This exercise uses calculated data for 7 films that contain nitrogen. The table gives surface energy, density of states near the Fermi level and work function, obtained with PBE in VASP.

| crystal | crystal structure | film | surface energy (J/m²) | DOS within 0.2 eV of the Fermi level (states/eV per atom) | work function (eV) |
|---|---|---|---|---|---|
| Zr2CN(10-10) | P-3m1 | 5.6 Å | 2.252 | 0.816 | 3.1 |
| Hf4CN(100) | Cmmm | 15.2 Å | 2.352 | 0.603 | 3.6 |
| TiVWN3(010) | Amm2 | 8.5 Å | 2.802 | 0.543 | 4.1 |
| CaN2(100) | I4/mmm | 3.6 Å | 0.499 | 0.469 | 2.8 |
| Ti4CN3(11-20) | R-3m | 7.5 Å | 2.868 | 0.408 | 3.3 |
| ZrN(10-10) | NiAs type | 13.8 Å | 2.039 | 0.377 | 3.4 |
| HfTi2CN2(110) | I4/mmm | 6.6 Å | 1.208 | 0.292 | 3.0 |

Next we compare the surface energy with the work function. Crystals with a higher surface energy mostly have a larger work function as well. An exception to the trend: Ti4CN3(11-20) has a higher surface energy than Hf4CN(100) (2.868 J/m² against 2.352 J/m²), but a smaller work function (3.3 eV against 3.6 eV). The largest work function in the table belongs to TiVWN3(010), at 4.1 eV. The smallest belongs to CaN2(100), at 2.8 eV.